Minimum direct gap and surface energy for films with (100) faces: calculated values

We computed minimum direct gap and surface energy with PBEsol in VASP 6.6.1 for 12 films with (100) faces, and the table gives the results.

```
crystal          crystal structure    film  minimum direct gap (eV)  surface energy (J/m²)
YVO4(100)                 I4_1/amd   7.1 Å                     3.26                   0.55
AlGaInSb3(100)                Imm2  11.1 Å                     0.56                   0.53
Li2SnO3(100)                Cmc2_1   5.0 Å                     2.48                   0.61
LiGaSeS(100)                Pmn2_1   9.7 Å                     2.13                   0.30
CsScF4(100)                  I-4m2   8.1 Å                     6.35                  −0.06
Zn3Se2S(100)                Cmc2_1   5.9 Å                     2.49                   0.42
BaPbO3(100)                 I4/mcm   6.0 Å                     0.90                   0.70
GaAlN2(100)                 Pmn2_1   4.7 Å                     1.65                   2.24
ScTaO4(100)                  I-4m2   3.9 Å                     4.60                   0.73
Li3PS4(100)                  I-42m   8.3 Å                     2.07                   0.52
AlPO4(100)                     I-4  10.1 Å                     3.90                   1.11
ZnCd2Hg2S5(100)               Imm2   6.1 Å                     1.22                   0.39
```

The highest surface energy in the table belongs to GaAlN2(100) (2.24 J/m²), the lowest to CsScF4(100) (−0.06 J/m²). There is no obvious pattern linking the minimum direct gap to the surface energy in these results.